Calculated band gap and ionisation energy of films with (110) faces

For 7 films with (110) faces, the band gap and ionisation energy given below were obtained from revPBE+D3(BJ) calculations carried out in CP2K. The calculations were performed on structures relaxed beforehand with PBE.

```
crystal             crystal structure                    film  band gap (eV)  ionisation energy (eV)
SnSiO4(110)                    C222_1                  10.5 Å          2.382                    8.44
KNaGeF6(110)                    F-43m                   8.8 Å          5.308                    8.25
InAs(110)                 zinc blende                   6.5 Å          0.586                    4.86
Na2Te(110)               antifluorite                   7.8 Å          1.976                    4.45
SrCa2BiP(110)                       –  9 Å, Bi at the surface          0.266                    3.54
Sr3Ca6BiSb2P3(110)                  –  9 Å, Sb at the surface          0.388                    3.50
Sr3Ca6BiAs2P3(110)                  –  9 Å, As at the surface          0.234                    3.34
```

A higher ionisation energy is, for most entries, accompanied by a larger band gap. Compared with KNaGeF6(110), SnSiO4(110) combines a higher ionisation energy (8.44 eV versus 8.25 eV) with a smaller band gap (2.382 eV versus 5.308 eV), contrary to the tendency stated above. SnSiO4(110) and Sr3Ca6BiAs2P3(110) mark the two ends of the ionisation energy range, at 8.44 eV and 3.34 eV respectively. For the crystals that contain calcium, 3 in number, the ionisation energy averages 3.46 eV. The others average 6.50 eV.